Below are 11 crystals of space group P-43m that contain tellurium. The formation energy, lattice parameter a and density shown for them are LDA results from CP2K 2026.2. Keep in mind that the mean atomic mass is not computed. It is fixed by the formula.

```
crystal   formation energy (eV/atom)  a (Å)  mean atomic mass (u)  density (g/cm³)
Hg3PbTe4                     -0.0839   6.64                   165             7.50
ZnCd3Te4                     -0.3781   6.34                   114             5.94
Hg4Te3S                      -0.1557   6.31                   152             8.03
MgHg3Te4                     -0.3027   6.46                   142             6.99
ZnHg3Te4                     -0.2088   6.36                   147             7.60
Zn3CdTe4                     -0.4008   6.13                   102             5.90
Hg4TeS3                      -0.2202   5.99                   128             7.92
Hg4TeSe3                     -0.1782   6.18                   146             8.20
Hg4Te3Se                     -0.1512   6.38                   158             8.09
Mg3ZnTe4                     -0.7073   6.32                    81             4.27
Zn4Te3Se                     -0.4722   5.92                    90             5.79
```

- Now compare the mean atomic mass with the formation energy. Crystals whose mean atomic mass is higher mostly have a higher formation energy too. This is a tendency, not a strict rule.
- Compare MgHg3Te4 with Hg4TeS3. The mean atomic mass is 142 u for MgHg3Te4 and 128 u for Hg4TeS3. The formation energy is -0.3027 eV/atom for MgHg3Te4 and -0.2202 eV/atom for Hg4TeS3. So here the trend breaks, since the formation energy of MgHg3Te4 is lower.
- Take the 7 crystals that contain mercury as one group. Their formation energy averages -0.1858 eV/atom. Everything else averages -0.4896 eV/atom.